**Computed net spin moment per atom and density of states near the Fermi level for films with (100) faces**

This table gives calculated values, not measured ones: the net spin moment per atom and density of states near the Fermi level of 11 films with (100) faces, obtained with r2SCAN in VASP 6.6.1. All calculations use structures relaxed beforehand with PBE.

| crystal | crystal structure | film | net moment per atom (μB) | DOS within 0.2 eV of the Fermi level (states/eV per atom) |
|---|---|---|---|---|
| Co3Ni2PtIr2(100) | – | 10 Å, Pt at the surface | 1.247 | 0.932 |
| Mn3Cr2Al5Ge5(100) | – | 10 Å, Cr at the surface | 0.915 | 0.520 |
| SrFe2As2(100) | I4/mmm | 6.0 Å | 1.095 | 0.408 |
| NaFeAs(100) | – | 8 Å, As at the surface | 0.839 | 0.544 |
| AlCo3Ni2Ir2(100) | – | 10 Å, Al at the surface | 0.986 | 0.925 |
| Mn3Al5Fe2Ge5(100) | – | 10 Å, Fe at the surface | 0.803 | 0.415 |
| Na2Fe2SnAs(100) | – | 8 Å, Sn at the surface | 0.876 | 0.502 |
| Co3Ni2RhIr2(100) | – | 10 Å, Rh at the surface | 1.280 | 0.993 |
| LiFeAs(100) | P4/nmm | 5.7 Å | 0.891 | 0.571 |
| Fe2SiGe(100) | P2_1 | 4.6 Å | 1.140 | 0.600 |
| Na2GaFe2As(100) | – | 8 Å, Ga at the surface | 0.834 | 0.350 |

Mn3Al5Fe2Ge5(100) marks the lower end of the net spin moment per atom values with 0.803 μB, and Co3Ni2RhIr2(100) the upper end with 1.280 μB. In general, the net spin moment per atom rises with the density of states near the Fermi level, although not in every case. NaFeAs(100) departs from this tendency: its density of states near the Fermi level is higher than that of SrFe2As2(100) (0.544 states/eV per atom against 0.408 states/eV per atom), yet its net spin moment per atom is smaller (0.839 μB against 1.095 μB). The 3 crystals that contain nickel have a mean net spin moment per atom of 1.171 μB, the others a mean of 0.924 μB.